### Elastic constant C11, formation energy and Young's modulus of crystals that contain tellurium

Below you'll find elastic constant C11, formation energy and Young's modulus for 11 crystals that contain tellurium. These are calculated values. I used SIESTA with AM05.

```
crystal	structure	C11 (GPa)	formation energy (eV/atom)	Young's modulus (GPa)
CaIn2Te4	I-4	57	-0.60	18.8
NaLiHgTe2	P-4m2	51	-0.58	29.0
Be2TeS	P-4m2	157	-0.52	126.9
Mg2GaAgTe4	I-42m	50	-0.48	35.7
Na2Cd3Te4	P-43m	41	-0.47	22.5
Zn2TeSe	P3m1	94	-0.41	63.2
Cd2TeSe	P3m1	63	-0.39	36.9
CdTe	wurtzite	55	-0.36	33.7
Sn5Te4S	I4/mmm	83	-0.31	72.0
SnTe	rock salt	134	-0.30	75.5
GaCuBTe4	I-4	65	0.05	50.7
```

There is a rough trend. A higher elastic constant C11 mostly comes with a higher Young's modulus. CaIn2Te4 and Mg2GaAgTe4 go against this. CaIn2Te4 has the higher elastic constant C11 of the two (57 GPa against 50 GPa), but its Young's modulus is lower: 18.8 GPa against 35.7 GPa. CaIn2Te4 has the lowest Young's modulus here, 18.8 GPa. At the other end is Be2TeS, with 126.9 GPa.